Table of elastic constant C12 and Drude plasma energy for crystals that contain nitrogen

The following 9 crystals that contain nitrogen were calculated with PBEsol, using Quantum ESPRESSO. For each crystal the table shows the elastic constant C12 and Drude plasma energy.

| crystal | structure | C12 (GPa) | Drude plasma energy (eV) |
|---|---|---|---|
| TiMoN2 | P-6m2 | 204.14 | 2.19 |
| Ta2WCN2 | P-6m2 | 263.56 | 2.36 |
| Sr2N | R-3m | 23.46 | 2.55 |
| TiVN | P4/nmm | 187.75 | 4.83 |
| TaVN | P3m1 | 125.87 | 5.10 |
| FeN | zinc blende | 269.74 | 5.53 |
| CoN | zinc blende | 252.96 | 7.56 |
| NiN | zinc blende | 230.32 | 8.16 |
| TaN | rock salt | 146.53 | 10.94 |

We see no clear trend connecting the Drude plasma energy to the elastic constant C12 here.